Densities of states near the Fermi level for a set of crystals that contain sulfur

Below are densities of states near the Fermi level for 15 crystals that contain sulfur, as obtained from calculations with PBEsol in VASP. The column for mean atomic mass is computed from the formula alone.

| crystal | structure | mean atomic mass (u) | DOS within 0.2 eV of the Fermi level (states/eV per atom) |
|---|---|---|---|
| NaSr2TaS6 | Fm-3m | 57.2 | 0.78 |
| CoCuS2 | R-3m | 46.6 | 0.61 |
| ZrSnS2 | R-3m | 68.5 | 0.56 |
| MoS2 | rutile | 53.4 | 0.56 |
| Pd4S | P-42_1c | 91.5 | 0.52 |
| NbSO | Pmn2_1 | 47.0 | 0.50 |
| Hg2TeS | Pmmn | 140.2 | 0.43 |
| MnHgSeS | R3m | 91.6 | 0.43 |
| BaVSO2 | P4/mmm | 50.5 | 0.41 |
| Lu2NiSiS6 | P4/mmm | 62.9 | 0.38 |
| Na6SiS | P-6m2 | 24.8 | 0.27 |
| TiS | WC type | 40.0 | 0.19 |
| TiCdSO2 | P4/mmm | 44.9 | 0.13 |
| AlCuSO | R3m | 34.6 | 0.12 |
| ZnHgTeS | R3m | 106.4 | 0.06 |

The density of states near the Fermi level ranges from 0.06 states/eV per atom for ZnHgTeS to 0.78 states/eV per atom for NaSr2TaS6. In this table, mean atomic mass and density of states near the Fermi level appear unrelated.